**Table of density of states near the Fermi level and substitution energy for platinum-doped crystals**

We calculated the density of states near the Fermi level and substitution energy of 6 platinum-doped crystals with PBEsol in VASP 6.6.1. The results are collected in the table below.

```
crystal     crystal structure                                                             defect  DOS within 0.4 eV of the Fermi level (states/eV per atom)  substitution energy (eV)
CaIr2             cubic Laves                                         Pt-doped, cell of 24 atoms                                                      0.842                    -0.795
CaNi4Si2Pb              P-6m2                                         Pt-doped, cell of 32 atoms                                                      0.575                    -0.423
Al5Ni2               P6_3/mmc                                         Pt-doped, cell of 28 atoms                                                      0.341                    -0.652
TiOs                CsCl type                                         Pt-doped, cell of 32 atoms                                                      0.312                     0.068
CoSi2                    R-3m  Pt-doped, −1% biaxial strain in the (111) plane, cell of 24 atoms                                                      0.312                     0.367
OsB2                     Pmmn                                         Pt-doped, cell of 24 atoms                                                      0.273                     1.630
```

Among these crystals, the substitution energy ranges from -0.795 eV for Pt-doped CaIr2 to 1.630 eV for Pt-doped OsB2. In general, the density of states near the Fermi level is lower where the substitution energy is higher, although there are exceptions. Compare Pt-doped CaNi4Si2Pb and Pt-doped Al5Ni2. Pt-doped CaNi4Si2Pb has the higher substitution energy, -0.423 eV against -0.652 eV. Its density of states near the Fermi level, however, is higher: 0.575 states/eV per atom against 0.341 states/eV per atom.